Computed minimum direct gap, volume per atom and density for crystals that contain molybdenum

The table lists the minimum direct gap, volume per atom and density of 9 crystals that contain molybdenum, calculated with PBE+D3(BJ) in VASP 6.6.1. The column of mean atomic mass is fixed by the composition and does not depend on the calculations.

| crystal | minimum direct gap (eV) | mean atomic mass (u) | volume per atom (Å³) | density (g/cm³) |
|---|---|---|---|---|
| W3MoTe2Se6 (P3m1) | 1.1 | 114.7 | 20.89 | 9.120 |
| WMoTe3Se (P3m1) | 1.1 | 123.6 | 23.02 | 8.914 |
| WMo3TeSe7 (P3m1) | 1.2 | 96.0 | 20.31 | 7.850 |
| W3MoS8 (R3m) | 1.6 | 75.3 | 17.32 | 7.221 |
| Mo4Te5S3 (Pm) | 0.9 | 93.2 | 21.64 | 7.148 |
| MoTe4Br (P-1) | 0.7 | 114.4 | 29.01 | 6.546 |
| Mo4Te3S5 (Cm) | 0.9 | 77.2 | 19.87 | 6.454 |
| Mo2TeS3 (Cm) | 1.3 | 69.3 | 19.04 | 6.043 |
| WMo3S8 (P-6m2) | 1.6 | 60.7 | 17.30 | 5.825 |

The 5 crystals that contain tungsten have a mean minimum direct gap of 1.3 eV, the others one of 0.9 eV. Crystals with a larger minimum direct gap tend to have a smaller volume per atom. Compared with Mo4Te3S5, W3MoTe2Se6 has a larger minimum direct gap (1.1 eV against 0.9 eV) but a larger volume per atom (20.89 Å³ against 19.87 Å³), contrary to the trend.